The table below lists the density of states near the Fermi level, lattice parameter a and formation energy of 13 crystals of space group P-62m that contain silicon, calculated with PBEsol in the unnamed code. The mean atomic mass in the table is not a calculated result but follows directly from the chemical formula.

| crystal | mean atomic mass (u) | DOS within 0.2 eV of the Fermi level (states/eV per atom) | a (Å) | formation energy (eV/atom) |
|---|---|---|---|---|
| ZrPdSi | 75.24 | 0.4 | 6.594 | −1.04 |
| ZrRuSi | 73.46 | 0.5 | 6.639 | −0.99 |
| TiPdSi | 60.79 | 0.6 | 6.383 | −0.89 |
| HfOsSi | 132.27 | 0.4 | 6.577 | −0.87 |
| TiCoSi | 44.96 | 0.7 | 5.955 | −0.86 |
| ZrReSi | 101.84 | 0.3 | 6.936 | −0.82 |
| HfReSi | 130.93 | 0.3 | 6.907 | −0.82 |
| HfTiSi | 84.81 | 0.5 | 6.942 | −0.81 |
| TiReSi | 87.39 | 0.2 | 6.758 | −0.78 |
| Ti6Si2Ge | 46.22 | 0.6 | 6.862 | −0.71 |
| HfMoSi | 100.84 | 1.0 | 6.994 | −0.68 |
| NbMoSi | 72.31 | 0.4 | 6.889 | −0.60 |
| Ta6Si2Ge | 134.94 | 0.9 | 7.062 | −0.38 |

- Of all crystals listed, Ta6Si2Ge shows the largest lattice parameter a (7.062 Å). At the other end of the range stands TiCoSi, with 5.955 Å.
- In general, the lattice parameter a is larger where the formation energy is higher.
- Against this tendency, TiCoSi has a higher formation energy than ZrPdSi (−0.86 eV/atom and −1.04 eV/atom) but a smaller lattice parameter a (5.955 Å and 6.594 Å).
- The series TiReSi 6.758 Å, ZrReSi 6.936 Å, HfReSi 6.907 Å replaces one element by successive members further down the same group. The lattice parameter a neither rises nor falls consistently over these steps.